The table below lists density of states near the Fermi level, density and mean nearest-neighbour distance for 7 crystals that contain rhodium, all calculated with MS1 in VASP.

```
crystal,structure,DOS within 0.2 eV of the Fermi level (states/eV per atom),density (g/cm³),mean nearest-neighbour distance (Å)
Al2RhRu,Heusler,0.26,8.1,2.577
Al3Rh2Ru,P4/mmm,0.25,8.1,2.562
Cu2Rh,Immm,1.04,10.4,2.567
Al2RhIr,Heusler,0.31,10.9,2.582
TaNbRh6,P4/mmm,0.40,12.9,2.724
TaRh6Mo,P-6m2,0.63,13.2,2.686
PtRh2,Immm,1.39,15.9,2.694
```

On the whole, the density follows the mean nearest-neighbour distance: a crystal with a larger mean nearest-neighbour distance usually has a higher density. The tendency does not hold for Al2RhRu compared with Cu2Rh. Although the mean nearest-neighbour distance of Al2RhRu is larger, at 2.577 Å against 2.567 Å, its density of 8.1 g/cm³ is lower than the 10.4 g/cm³ of Cu2Rh. At one end of the mean nearest-neighbour distance range we find TaNbRh6 with 2.724 Å, and at the other end Al3Rh2Ru with 2.562 Å.